All values in the following table come from r2SCAN calculations in GPAW and give the gap between filled and empty levels and defect formation energy of 9 point defects in crystals that contain nitrogen.

| crystal | crystal structure | defect | gap between filled and empty levels (eV) | defect formation energy (eV) |
|---|---|---|---|---|
| B6PN5 | R3 | B-on-P antisite, cell of 48 atoms | 0.712 | 1.9 |
| B3P2N | Imm2 | B-on-P antisite, cell of 30 atoms | 0.348 | 2.4 |
| Si3N4 | I-43d | H interstitial, cell of 29 atoms | 0.000 | 3.8 |
| InAlN2 | P3m1 | In vacancy (site 1 of 3), cell of 35 atoms | 0.252 | 5.9 |
| InN | zinc blende | In vacancy, cell of 31 atoms | 0.000 | 6.3 |
| MgSiN2 | Pna2_1 | Mg vacancy, cell of 31 atoms | 0.141 | 6.5 |
| Si3Ge3N8 | P3 | Ge vacancy (site 1 of 2), cell of 27 atoms | 0.196 | 9.4 |
| YSc2In3N6 | Cm | Sc vacancy (site 1 of 2), cell of 23 atoms | 0.000 | 9.5 |
| BN | wurtzite | B interstitial, cell of 49 atoms | 1.228 | 14.5 |

Of all the crystals in the table, the B interstitial in BN has the highest defect formation energy at 14.5 eV, while the B-on-P antisite in B6PN5 has the lowest at 1.9 eV. We could not find any clear connection between the defect formation energy and the gap between filled and empty levels in these crystals.

Each defect is neutral, and its energy is computed for atoms exchanged with the pure elements.